The table below lists electron affinity, minimum direct gap and ionisation energy for 8 films with (11-20) faces, all calculated at the LAK level with VASP 6.6.1. All structures come from an earlier relaxation with r2SCAN.

| crystal | crystal structure | film | electron affinity (eV) | minimum direct gap (eV) | ionisation energy (eV) |
|---|---|---|---|---|---|
| MgCdSe2(11-20) | R-3m | 7.9 Å | 4.248 | 1.12 | 5.372 |
| Al2PN(11-20) | R3m | 5.2 Å | 4.086 | 1.38 | 5.465 |
| GaIn4As5(11-20) | R3m | 8.5 Å | 3.837 | 1.38 | 5.219 |
| GaInP2(11-20) | P3m1 | 4.0 Å | 3.665 | 2.38 | 5.941 |
| ZnHgTeSe(11-20) | P3m1 | 4.3 Å | 3.555 | 2.25 | 5.802 |
| CaGaGeH(11-20) | P3m1 | 4.2 Å | 3.398 | 1.35 | 4.154 |
| Zn2BeS3(11-20) | P3m1 | 5.5 Å | 3.394 | 3.37 | 6.562 |
| KClO3(11-20) | R3m | 11.4 Å | 0.900 | 5.96 | 6.855 |

For minimum direct gap, the range runs from 1.12 eV for MgCdSe2(11-20) up to 5.96 eV for KClO3(11-20). Looking across the table, minimum direct gap and ionisation energy tend to rise together, although the trend is not strict. For GaIn4As5(11-20) and MgCdSe2(11-20), things go the other way: GaIn4As5(11-20) leads in minimum direct gap with 1.38 eV against 1.12 eV, but its ionisation energy is lower, at 5.219 eV compared with 5.372 eV.